**Density of states near the Fermi level, maximum atomic spin moment, work function and surface energy in films that contain copper**

Here we collect the density of states near the Fermi level, maximum atomic spin moment, work function and surface energy of 7 films that contain copper. The values come from calculations with PBEsol, run in VASP.

```
crystal	crystal structure	film	DOS within 0.2 eV of the Fermi level (states/eV per atom)	max. spin moment of an atom (μB)	work function (eV)	surface energy (J/m²)
NiCu(001)	C2/m	3.8 Å	1.8	0.3	5.159	2.1
CsCoCuS2(100)	I-4m2	3.8 Å	0.6	0.9	4.033	0.4
CoCu2(110)	I4/mmm	6.9 Å	0.9	1.8	4.686	2.1
CoCuAg2(010)	C2/m	6.7 Å	0.8	1.8	4.393	1.3
CoCu3(11-20)	R-3m	3.7 Å	0.6	1.8	4.524	2.1
CoNiCu(110)	I4mm	5.2 Å	1.2	1.9	4.864	2.5
FeCu(11-20)	R-3m	6.2 Å	0.9	2.8	4.365	2.3
```

The surface energy tends to follow the maximum atomic spin moment. When the maximum atomic spin moment is larger, the surface energy is mostly higher. An exception is CoCuAg2(010). Its maximum atomic spin moment of 1.8 μB is larger than the 0.3 μB of NiCu(001). Its surface energy of 1.3 J/m² is lower than the 2.1 J/m² of NiCu(001). Of all crystals here, CoNiCu(110) has the highest surface energy, with 2.5 J/m². At the other end is CsCoCuS2(100), with 0.4 J/m².